### Point defects in crystals that contain lanthanum: gap between filled and empty levels and change in volume per atom

This section looks at 15 point defects in crystals that contain lanthanum. For each of them, the gap between filled and empty levels and change in volume per atom were calculated with PBEsol, using the unnamed code.

```
crystal       crystal structure                      defect  gap between filled and empty levels (eV)  change in volume (%)
LaTaO4                   Cmc2_1  Hf-doped, cell of 24 atoms                                     0.000                  -3.6
LaLuY2O6                     Pm  Al-doped, cell of 30 atoms                                     3.940                  -0.3
LaSbO4                     Pbcn  Ta-doped, cell of 48 atoms                                     3.174                  -0.2
LaYNb2O8                     C2  Ta-doped, cell of 24 atoms                                     3.622                  -0.1
La2Zn2SbAsO2               P4mm  Al-doped, cell of 32 atoms                                     0.000                   0.4
Ba2LaTaO6                   R-3  Hf-doped, cell of 40 atoms                                     0.000                   0.6
LaYAl2O6                    R32  Ge-doped, cell of 40 atoms                                     0.000                   0.6
LaVO4                    P2_1/c  Ti-doped, cell of 24 atoms                                     0.022                   1.2
LaCuO2                     R-3m                    12.5% Cd                                     0.092                   1.5
La2MgGeO6                   R-3  In-doped, cell of 40 atoms                                     0.000                   3.2
Ba2LaRuO6                   R-3   S-doped, cell of 30 atoms                                     0.070                   3.2
BaLa2PdO5                P4/mbm  Cl-doped, cell of 36 atoms                                     0.454                   3.4
LaGaS2O                    Pbcm  As-doped, cell of 40 atoms                                     0.236                   4.2
LaGaO3                     R-3c  Pb-doped, cell of 40 atoms                                     0.048                   4.5
La2Ti2O7                 Cmc2_1                    7.14% As                                     0.000                  13.2
```

A mean gap between filled and empty levels of 2.521 eV is found for the 3 crystals that contain yttrium, while the other crystals have a mean of 0.341 eV. Comparing the change in volume per atom with the gap between filled and empty levels does not show a clear pattern in this table.